For 14 crystals of space group P4mm I have computed the shear modulus, maximum zone-centre phonon frequency without LO shift and elastic constant C12 with MACE-MPA-0, using MACE. The results are collected in the table below.

```
crystal      shear modulus (GPa)  max. phonon at Γ, no LO shift (cm⁻¹)  C12 (GPa)
Ag3Ir3Sb2                  28.77                                152.32      126.0
ZnCo3Au3Pd                 56.48                                201.50       98.4
CoCuPtMo9                  46.42                                212.14      207.0
BaPd2SbP                   21.88                                229.60       22.0
Fe3CoNiPt                  73.19                                230.71       74.1
CrFeNi2                    81.69                                245.94       95.3
Fe7Co3NiPd3                64.41                                250.43       99.5
TiAlCuAg                   49.41                                295.65       86.4
TaAl3Rh2                   59.72                                359.20      176.4
ScNb3Al12                  72.10                                364.19      112.4
BaCaNb2O6                  64.22                                580.80      130.3
LiTiO3                     32.04                                582.50       40.9
YSc2InN4                  115.60                                592.45       68.4
TiCr2WC2                  143.54                                624.08      258.6
```

No crystal in the table exceeds TiCr2WC2 in elastic constant C12 (258.6 GPa), and none falls below BaPd2SbP (22.0 GPa). For these crystals, elastic constant C12 and shear modulus seem to vary independently of one another.